The table below lists the band gap and formation energy of 8 crystals of space group P2_1/m that contain carbon, all calculated with PBEsol in VASP 6.6.1.

```
crystal,band gap (eV),formation energy (eV/atom)
Ta3VC4,0.00,-0.6068
Nb2Cr2CN,0.00,-0.6583
Ti2BC,0.00,-0.8183
ZrHf2C3,0.00,-0.9979
Li2CO3,4.88,-1.9364
Na2SiSnCO7,3.23,-2.0470
K2SiSnCO7,3.29,-2.0610
Li2SiSnCO7,3.32,-2.0694
```

The series Li2SiSnCO7 3.32 eV, Na2SiSnCO7 3.23 eV, K2SiSnCO7 3.29 eV changes only one element, down the same group, yet the band gap shows no steady trend. In most cases, the crystal with the higher formation energy has the smaller band gap. Compare Li2CO3 with K2SiSnCO7. Although Li2CO3 has the higher formation energy of the two (-1.9364 eV/atom against -2.0610 eV/atom), its band gap of 4.88 eV is larger than the 3.29 eV of K2SiSnCO7. The 4 crystals that contain oxygen have a mean band gap of 3.68 eV, the others one of 0.00 eV. Keep in mind that these calculations say nothing about whether every one of these crystals can actually be made. Some are known only from calculations.